# Energy above the bulk and band gap of sheets that contain cadmium

Below are 14 sheets that contain cadmium. For each, the table gives energy above the bulk and band gap, calculated with rev-vdW-DF2 in Quantum ESPRESSO 7.5.

| crystal | form | energy above the bulk (J/m²) | band gap (eV) |
|---|---|---|---|
| CdCl2 | 3 layers | 0.20 | 3.5 |
| CdPSe3 | single layer | 0.27 | 1.3 |
| CdPbBr4 | single layer | 0.18 | 2.8 |
| CdPbO2 | 4 layers | 0.38 | 0.7 |
| CdPTe3 | 2 layers | 0.30 | 0.6 |
| CdSnP2S6 | single layer | 0.26 | 1.9 |
| CdH2O2 | 2 layers | 0.50 | 1.9 |
| CdGeSe2 | 2 layers | 0.37 | 0.0 |
| CdSnI3Br | 2 layers | 0.19 | 1.7 |
| CdSnSeS | 2 layers | 0.33 | 0.7 |
| CdSnCl4 | single layer | 0.19 | 3.0 |
| Cd3Br4Cl2 | single layer | 0.19 | 3.3 |
| CdSiTe2Se | single layer | 0.33 | 0.0 |
| CdI2 | single layer | 0.21 | 2.3 |

Band gap and energy above the bulk tend to move in opposite directions. Where the band gap is larger, the energy above the bulk is mostly lower. One exception is CdH2O2 compared with CdPTe3. The band gap of CdH2O2 is larger (1.9 eV against 0.6 eV). Its energy above the bulk, 0.50 J/m², is still higher than the 0.30 J/m² of CdPTe3. Split the table in two. The 3 crystals that contain bromine average 0.19 J/m² in energy above the bulk, the others 0.30 J/m².